## Table of change in volume per atom and distance to the site's neighbours for point defects in crystals that contain silicon

The table lists the change in volume per atom and distance to the site's neighbours of 16 point defects in crystals that contain silicon, calculated with PET-OMat-S in UPET 0.3.1.

```
crystal,crystal structure,defect,change in volume (%),mean distance to neighbours (Å)
Si6Ge5Sn,P3m1,"Co-doped, cell of 36 atoms",-0.72,2.3042
W4Si5Ge3,Amm2,"Al-doped, cell of 24 atoms",-0.15,2.6933
Fe5SiB2,I4/mcm,"Ni-doped, cell of 32 atoms",-0.08,2.1632
CoNiSi3Ge,R3m,"Mn-doped, cell of 24 atoms",0.47,2.3455
SiGe5Sn2,I-4,"Al-doped, cell of 32 atoms",0.59,2.4865
FeCo2Si,Heusler,"Al-doped, cell of 32 atoms",0.60,2.4831
PdPt3Si4,Pmc2_1,8.33% Ga,0.78,2.7154
SrSi6N8,Imm2,"C-doped, cell of 30 atoms",0.85,1.7738
Si3SnO8,P2/m,6.25% N,0.89,1.9618
Si3Ge3Sn2,P3m1,"Bi-doped, cell of 32 atoms",1.13,2.7171
Si3N4,I-43d,6.25% C,1.16,1.8220
Si2GeN4,Pm,"Fe-doped, cell of 28 atoms",1.38,1.8281
HfSi5N8,Pm,"Ga-doped, cell of 42 atoms",1.69,1.9001
SiC,P6_3mc,"25% B, +4.5% biaxial strain in the (0001) plane",3.74,2.0446
Co3NiSi8,Cmmm,"Au-doped, cell of 24 atoms",4.39,2.5100
SiGe2C,Pmm2,25% P,6.88,2.4613
```

Of all entries, SiGe2C with 25% P has the largest change in volume per atom (6.88 %) and Co-doped Si6Ge5Sn the smallest (-0.72 %). No clear link between distance to the site's neighbours and change in volume per atom appears in these data. The distance to the site's neighbours hardly differs between Al-doped SiGe5Sn2 (2.4865 Å) and SiGe2C with 25% P (2.4613 Å), while the change in volume per atom does (0.59 % against 6.88 %).